Each row is one of 9 point defects in crystals that contain silicon. The columns hold the maximum shift of a host atom and defect formation energy. We calculated them in CP2K with PBE.

| crystal | crystal structure | defect | max. shift of a host atom (Å) | defect formation energy (eV) |
|---|---|---|---|---|
| Si3Ge7 | R3m | Ge vacancy (site 1 of 7), cell of 29 atoms | 2.291 | 2.028 |
| NiSi2 | fluorite | N interstitial, cell of 25 atoms | 0.339 | 1.744 |
| SiGe4 | R-3m | Si interstitial, cell of 31 atoms | 0.322 | 3.373 |
| SiGe5N8 | Pm | N vacancy (site 1 of 8), cell of 27 atoms | 0.271 | 2.269 |
| SiO2 | C2/c | O vacancy (site 3 of 5), cell of 23 atoms | 0.215 | 5.840 |
| SiSn7 | P-43m | Sn-on-Si antisite, cell of 32 atoms | 0.186 | 0.014 |
| Si7Ge | I-42m | Si vacancy (site 3 of 3), cell of 31 atoms | 0.169 | 3.469 |
| WSiGe | I4mm | Ge-on-W antisite, cell of 27 atoms | 0.084 | 3.720 |
| FeSiAs | half-Heusler | Si vacancy, cell of 23 atoms | 0.071 | 0.882 |

There is no clear link between the maximum shift of a host atom and the defect formation energy here. Of all crystals here, the O vacancy in SiO2 has the highest defect formation energy: 5.840 eV. The Sn-on-Si antisite in SiSn7 has the lowest defect formation energy: 0.014 eV. We treat the defects as neutral. Atoms added or removed are exchanged with the pure elements, and the energies are given on that basis.